## Distance to the site's neighbours and substitution energy of boron-doped crystals

Listed here are 9 boron-doped crystals together with their distance to the site's neighbours and substitution energy, which were obtained from PET-OMAD-S calculations in UPET.

| crystal | crystal structure | defect | mean distance to neighbours (Å) | substitution energy (eV) |
|---|---|---|---|---|
| NbWMoC3 | P3m1 | B-doped, cell of 24 atoms | 2.24 | 0.6 |
| Ge3C5 | P-43m | B-doped, cell of 64 atoms | 1.73 | −0.3 |
| Si7Sn | P-43m | B-doped, cell of 32 atoms | 2.07 | 0.4 |
| Si3C | R-3m | B-doped, cell of 32 atoms | 2.04 | −0.6 |
| Zr4Al2CS | P-3m1 | B-doped, cell of 32 atoms | 2.35 | 1.2 |
| Si3Ge7 | R3m | B-doped, cell of 30 atoms | 2.13 | 0.7 |
| Si3Ge2 | R-3m | B-doped, cell of 30 atoms | 2.11 | 0.6 |
| Ti3WC2 | Ima2 | B-doped, cell of 24 atoms | 2.15 | 0.9 |
| TaNb2SiC4 | P3m1 | B-doped, cell of 32 atoms | 2.11 | 1.0 |

There is a general tendency for the substitution energy to be higher where the distance to the site's neighbours is larger. Compared with B-doped TaNb2SiC4, B-doped NbWMoC3 has a larger distance to the site's neighbours (2.24 Å vs. 2.11 Å) and still a lower substitution energy (0.6 eV vs. 1.0 eV), contrary to the trend. Of all entries, B-doped Si3C has the lowest substitution energy at −0.6 eV, whereas B-doped Zr4Al2CS reaches 1.2 eV, the highest substitution energy listed. For each defect, the energy refers to a neutral defect and to atoms exchanged with the pure elements.